### Band gaps of crystals that contain barium

With BLYP in SIESTA, the band gaps were calculated for 12 crystals that contain barium. The results are listed in the table. Relaxation of the structures was done beforehand, with PBEsol. The mean atomic mass was not calculated here. It is given by the chemical formula alone.

| crystal | structure | mean atomic mass (u) | band gap (eV) |
|---|---|---|---|
| BaAl2SnO6 | P4/mmm | 40.60 | 0.00 |
| BaSrTi2O6 | Fm-3m | 41.67 | 1.87 |
| BaTi2PbO6 | Fm-3m | 53.63 | 1.94 |
| BaCaZrHfO6 | Pmmm | 54.31 | 3.40 |
| Ba3SrNb2O9 | P-3m1 | 55.29 | 2.98 |
| BaZrO3 | P6_3/mmc | 55.31 | 3.16 |
| BaSrZrHfO6 | Pmmm | 59.07 | 3.43 |
| Ba2HfTiO6 | P4/mmm | 59.70 | 1.86 |
| BaZrHfPbO6 | Pmmm | 71.02 | 3.50 |
| BaFeCoAs2 | I-4m2 | 80.39 | 0.00 |
| BaGe2 | I4_1/amd | 94.20 | 0.00 |
| BaPtAs | P2_13 | 135.78 | 0.00 |

The band gap and the mean atomic mass are not related in any clear way here. Averaged over the 9 crystals that contain oxygen, the band gap is 2.46 eV. Averaged over the others, it is 0.00 eV. Measured band gaps are usually larger than those calculated with BLYP. These results do not establish that all of the crystals can be made. Some exist only on paper.